### Crystals of space group P4mm that contain oxygen: lattice parameter c, bulk modulus and Young's modulus

We consider 8 crystals of space group P4mm that contain oxygen. Their lattice parameter c, bulk modulus and Young's modulus, given in the table, are results of r2SCAN calculations carried out in the unnamed plane-wave code. It should be kept in mind that the mean atomic mass follows from the formula alone and is not a computed result.

```
crystal,c (Å),bulk modulus (GPa),Young's modulus (GPa),mean atomic mass (u)
HfTiPb2O6,4.255,121,133.80,74
BaSnO2,4.238,49,60.47,72
ZrTiPb2O6,4.325,108,121.88,65
Ba2TiPbO6,4.277,126,193.56,63
GeSnO2,4.690,42,58.96,56
CaSnO2,4.666,37,36.22,48
NaTi2BiO6,4.403,74,89.08,42
TaNbP2O10,4.045,127,173.96,35
```

A higher Young's modulus is generally accompanied by a higher bulk modulus in this table. Consider, as a counterexample, Ba2TiPbO6 and TaNbP2O10. The Young's modulus is 193.56 GPa for Ba2TiPbO6 and 173.96 GPa for TaNbP2O10, whereas the bulk modulus is 126 GPa and 127 GPa, so the bulk modulus of Ba2TiPbO6 is lower despite its higher Young's modulus.